We calculated the density and lattice parameter a of 12 crystals of space group Fm-3m that contain oxygen with TM, using VASP 6.6.1, and the results are given below. The mean atomic mass was not a calculated result but followed from the formula.

| crystal | density (g/cm³) | a (Å) | mean atomic mass (u) |
|---|---|---|---|
| K2ZrRuO6 | 4.72 | 8.02 | 37 |
| K2NbRuO6 | 4.99 | 7.89 | 37 |
| Ba2ScTiO6 | 5.62 | 8.18 | 46 |
| Ba2ScZrO6 | 5.68 | 8.40 | 51 |
| Sr2TiRuO6 | 5.76 | 7.85 | 42 |
| Ba2ScSnO6 | 6.12 | 8.34 | 53 |
| Ba2ZrTiO6 | 6.14 | 8.20 | 51 |
| Ba2ScHfO6 | 6.76 | 8.36 | 59 |
| Ba2ScTaO6 | 7.06 | 8.25 | 60 |
| Ba2ZrPbO6 | 7.25 | 8.50 | 67 |
| Ba2FePbO6 | 7.53 | 8.24 | 63 |
| Ba2TaAlO6 | 7.59 | 7.97 | 58 |

The smallest lattice parameter a in the table belonged to Sr2TiRuO6 (7.85 Å), the largest to Ba2ZrPbO6 (8.50 Å). As a tendency, crystals with a higher mean atomic mass also showed a larger lattice parameter a. Ba2FePbO6 and Ba2ScZrO6 went against this. Ba2FePbO6 had the higher mean atomic mass, 63 u against 51 u, but its lattice parameter a, 8.24 Å, was smaller than the 8.40 Å of Ba2ScZrO6.